### Overview of minimum direct gaps for crystals of space group P3m1 that contain nitrogen

I've put the minimum direct gaps of 11 crystals of space group P3m1 that contain nitrogen into the table below. The figures come from LDA calculations run in ABINIT 10.8.3. These calculations start from structures relaxed earlier with PBEsol. The mean atomic masses come straight from the chemical formulae rather than from the calculations.

```
crystal   minimum direct gap (eV)  mean atomic mass (u)
AlB5N6                       4.50                  13.8
AlB2N3                       4.76                  15.1
ScB2N3                       1.25                  18.1
ScAl4BN6                     2.32                  20.6
ScAl7N8                      2.95                  21.6
Al7GaN8                      3.58                  23.2
YAl7N8                       2.56                  24.4
Al7InN8                      1.52                  26.0
Al2InBN4                     1.28                  29.5
Al3InN4                      1.49                  31.5
InAlN2                       0.72                  42.5
```

Broadly, the higher the mean atomic mass, the smaller the minimum direct gap, though the rule is not strict. The trend breaks down for YAl7N8 and ScB2N3. Although YAl7N8 has the higher mean atomic mass of the two (24.4 u and 18.1 u), its minimum direct gap is larger than that of ScB2N3 (2.56 eV and 1.25 eV).

The mean minimum direct gap is 1.25 eV for the 4 crystals that contain indium and 3.13 eV for all the others. Of all the crystals here, AlB2N3 has the largest minimum direct gap (4.76 eV) and InAlN2 the smallest (0.72 eV).